## Crystals that contain phosphorus: band gap and mean nearest-neighbour distance

Here we collect 8 crystals that contain phosphorus and list their band gap and mean nearest-neighbour distance. All values were calculated with WC, using SIESTA.

| crystal | structure | band gap (eV) | mean nearest-neighbour distance (Å) |
|---|---|---|---|
| Co3Bi2P2 | C2/m | 0.0 | 2.329 |
| AlGa3P2N2 | Cm | 0.0 | 2.060 |
| Cu2PbPN | P4/mmm | 0.0 | 2.233 |
| In2PN | R3m | 0.0 | 2.305 |
| AlIn6As3P4 | R3m | 0.2 | 2.542 |
| GaInP2 | R3m | 0.7 | 2.419 |
| K4CdP2 | R-3m | 0.9 | 2.903 |
| Al2Ga2AsP3 | Pm | 1.3 | 2.384 |

A larger band gap usually goes with a larger mean nearest-neighbour distance in this table. This is a tendency, and it has exceptions. Al2Ga2AsP3 and AlIn6As3P4 run against this: Al2Ga2AsP3 has the larger band gap (1.3 eV against 0.2 eV), yet its mean nearest-neighbour distance is smaller (2.384 Å against 2.542 Å). If we split the table, the 3 crystals that contain nitrogen average 0.0 eV in band gap, and the rest average 0.6 eV.